**Calculated refractive index at 193 nm and reflectance at 589 nm for crystals of three elements**

Listed below are 10 crystals of three elements together with their refractive index at 193 nm and reflectance at 589 nm, each obtained from an r2SCAN (shifted to the HSEsol gap) calculation in VASP 6.6.1.

| crystal | refractive index at 193 nm | reflectance at 589 nm (%) |
|---|---|---|
| Ge3Te2Se (I4/mmm) | 1.0 | 76.2 |
| Mg2HgAs2 (P3m1) | 1.1 | 43.9 |
| Pb3Te2Se (I4/mmm) | 1.3 | 60.2 |
| HfGeO3 (cubic perovskite) | 1.7 | 22.0 |
| ZrGeO3 (cubic perovskite) | 1.7 | 22.8 |
| Mn3TeO6 (R-3) | 2.2 | 11.3 |
| TiGeO3 (cubic perovskite) | 2.3 | 24.6 |
| AlCuS2 (I-42d) | 2.3 | 18.0 |
| GeSiO3 (cubic perovskite) | 2.3 | 18.5 |
| Mn3WO6 (R-3) | 2.3 | 19.8 |

If the table is divided according to whether the crystals contain oxygen, the 6 that do have a mean refractive index at 193 nm of 2.1 and the rest 1.4. There is a general tendency for the reflectance at 589 nm to be lower where the refractive index at 193 nm is higher, although the pattern is not strict. An exception is TiGeO3 compared with Mn3TeO6: although the refractive index at 193 nm of TiGeO3 is higher (2.3 against 2.2), its reflectance at 589 nm is higher (24.6 % against 11.3 %).